Calculated mean nearest-neighbour distance and surface energy of films that contain molybdenum

Below are PBEsol values of mean nearest-neighbour distance and surface energy for 14 films that contain molybdenum, all calculated with VASP 6.6.1.

```
crystal,crystal structure,film,mean nearest-neighbour distance (Å),surface energy (J/m²)
TaMo2(001),Cmcm,9.0 Å,2.6766,3.06
MoAs2(100),C2/m,15.8 Å,2.5412,1.34
HfMoSi(100),Pnma,10.4 Å,2.5488,3.19
Ni4WMo(100),C2/m,7.6 Å,2.5023,2.91
CoMo2S4(100),C2/m,16.6 Å,2.2687,2.64
In2WMoAs2(100),C2/m,14.0 Å,2.6636,0.77
NiMo(110),P4/mmm,11.1 Å,2.5249,2.82
FeMoSi2(001),P2_1,9.4 Å,2.3542,2.68
CrMoCN(11-20),P3m1,4.2 Å,1.9482,2.92
FeMo(010),Cmme,4.2 Å,2.4146,2.78
TiMoN(11-20),P3m1,7.5 Å,2.0097,2.92
Ti2Mo2CN(100),Imm2,8.4 Å,2.0184,2.20
TiMoP2(010),Imm2,4.9 Å,2.3796,2.75
Ti2VMoN2(100),Imm2,6.0 Å,1.9634,2.14
```

Of all entries, HfMoSi(100) has the highest surface energy, at 3.19 J/m², and In2WMoAs2(100) the lowest surface energy, at 0.77 J/m². The table shows no clear relation between mean nearest-neighbour distance and surface energy. MoAs2(100) and HfMoSi(100) nearly match in mean nearest-neighbour distance (2.5412 Å, 2.5488 Å) but not in surface energy (1.34 J/m², 3.19 J/m²).